Lattice parameter b, maximum zone-centre phonon frequency without LO shift and shear modulus computed for a set of crystals of space group Fddd

The lattice parameter b, maximum zone-centre phonon frequency without LO shift and shear modulus given here for 8 crystals of space group Fddd are results of PET-OMAD-S calculations run in UPET.

```
crystal      b (Å)  max. phonon at Γ, no LO shift (cm⁻¹)  shear modulus (GPa)
Ga2Ru       8.1404                                280.41                 83.8
NaC8        8.6008                               1399.76                 90.2
LiAuTe     10.4368                                315.43                  5.7
RuB2        6.6266                                698.99                179.6
In2Ru       8.7650                                222.59                 46.5
Al2Ru       7.9698                                457.88                 96.1
TiSi2       8.1739                                425.89                101.8
Na2Pd3Se4  10.2542                                267.06                  8.3
```

- Crystals with a larger lattice parameter b tend to have a lower shear modulus.
- The tendency does not hold for NaC8 and Ga2Ru. Although NaC8 has a larger lattice parameter b, 8.6008 Å against 8.1404 Å, its shear modulus of 90.2 GPa is higher than the 83.8 GPa of Ga2Ru.
- Along the series Al2Ru 96.1 GPa, Ga2Ru 83.8 GPa, In2Ru 46.5 GPa, each step down the group lowers the shear modulus.
- The mean shear modulus is 101.5 GPa for the 4 crystals that contain ruthenium and 51.5 GPa for the others.